The 10 crystals that contain cadmium in the table below are compared by their volume per atom, elastic constant C11 and formation energy, which were computed with CP2K at the LDA level. The mean atomic mass is included for comparison, and it is obtained from the chemical formula rather than from the calculations.

| crystal | structure | mean atomic mass (u) | volume per atom (Å³) | C11 (GPa) | formation energy (eV/atom) |
|---|---|---|---|---|---|
| Mg2ZnCdO4 | P3m1 | 36.3 | 12.7 | 171.50 | -2.0243 |
| RbCdBr3 | cubic perovskite | 87.5 | 31.5 | 63.46 | -1.4896 |
| CdS | wurtzite | 72.2 | 24.4 | 88.83 | -0.6673 |
| CaCdHg6S8 | P-42m | 100.8 | 25.3 | 71.00 | -0.5320 |
| Cd2SeS | R-3m | 84.0 | 20.7 | 125.64 | -0.5141 |
| CdPbSeS | R3m | 107.7 | 23.4 | 92.57 | -0.4731 |
| Cd2Hg2SeS3 | P3m1 | 100.1 | 25.4 | 84.90 | -0.4405 |
| CdHgSeS | R3m | 106.0 | 26.1 | 87.09 | -0.4041 |
| CdPb2Te2S | P-3m1 | 135.7 | 27.6 | 92.60 | -0.4037 |
| CdSe2 | Pa-3 | 90.1 | 23.6 | 89.62 | -0.3094 |

The two ends of the range of elastic constant C11 are Mg2ZnCdO4, with the highest elastic constant C11 of 171.50 GPa, and RbCdBr3, with the lowest elastic constant C11 of 63.46 GPa. In most cases, the crystals with a higher elastic constant C11 are the ones whose volume per atom is smaller, so the two properties tend to change in opposite directions. One exception can be seen when comparing CdPb2Te2S with CdS. Although CdPb2Te2S has the higher elastic constant C11 (92.60 GPa against 88.83 GPa), its volume per atom of 27.6 Å³ is larger than that of CdS, which is 24.4 Å³. The crystals CdHgSeS and CaCdHg6S8 break the pattern as well, since CdHgSeS combines the higher elastic constant C11 of the two (87.09 GPa vs. 71.00 GPa) with a larger volume per atom (26.1 Å³ vs. 25.3 Å³).

LDA usually gives volumes slightly smaller than measured, and therefore densities that are slightly too high.